This table covers 10 crystals of space group C222. The columns give band gap, density and volume per atom, calculated with r2SCAN in the unnamed code.

```
crystal	band gap (eV)	density (g/cm³)	volume per atom (Å³)
HfSi2O6	5.5	3.624	16.84
Cr2MoGe6	0.2	8.295	14.14
TiNb2Si6	0.0	5.164	14.37
AuSn8Sb	0.0	7.643	27.56
AlIn3Au2Sb6	0.0	6.458	32.05
Al5InP6	1.9	2.828	21.32
TiSi2O6	4.7	2.371	15.57
Al5InAs6	1.8	4.082	23.70
Al5InSb6	1.4	4.473	30.32
Ti2VSi4Ge2	0.0	5.301	14.07
```

Going down the group, the band gap falls steadily: Al5InP6 1.9 eV, Al5InAs6 1.8 eV, Al5InSb6 1.4 eV. A larger band gap mostly goes with a lower density. Compare Cr2MoGe6 and TiNb2Si6. For Cr2MoGe6, the band gap is 0.2 eV, for TiNb2Si6 it is 0.0 eV. So the band gap of Cr2MoGe6 is larger. But the density of Cr2MoGe6, 8.295 g/cm³, is higher than that of TiNb2Si6, 5.164 g/cm³.